## Calculated volume per atom and lattice parameter b of crystals of space group Pm

We report the volume per atom and lattice parameter b of 16 crystals of space group Pm, calculated at the optB88-vdW level with VASP.

| crystal | volume per atom (Å³) | b (Å) |
|---|---|---|
| TiTaWN3 | 10.318 | 2.902 |
| Si3Ge2SnC2 | 16.273 | 3.165 |
| WMoS4 | 18.677 | 3.223 |
| Ni4Si3Ge | 12.750 | 3.407 |
| NiPtSiGe | 14.805 | 3.568 |
| CoPd2PtGe4 | 15.968 | 3.578 |
| Pd3PtSi2Ge2 | 16.155 | 3.616 |
| PdPt3Si3Ge | 15.869 | 3.628 |
| GeSnSeS3 | 22.814 | 3.635 |
| NiPd2PtGe4 | 16.212 | 3.651 |
| Pd2PtRuGe4 | 16.548 | 3.673 |
| Pd2PtIrGe4 | 16.676 | 3.680 |
| GeSnSe3S | 24.258 | 3.733 |
| Ga2TeSe | 28.413 | 3.989 |
| Mg2Hg2TeSe2S | 29.006 | 4.367 |
| Ga2In2Sb3As | 31.330 | 4.457 |

As a general tendency, the volume per atom is larger in crystals whose lattice parameter b is larger. An exception appears for PdPt3Si3Ge and WMoS4, where PdPt3Si3Ge has the larger lattice parameter b (3.628 Å against 3.223 Å) but a smaller volume per atom (15.869 Å³ against 18.677 Å³). The volume per atom is largest for Ga2In2Sb3As (31.330 Å³) and smallest for TiTaWN3 (10.318 Å³).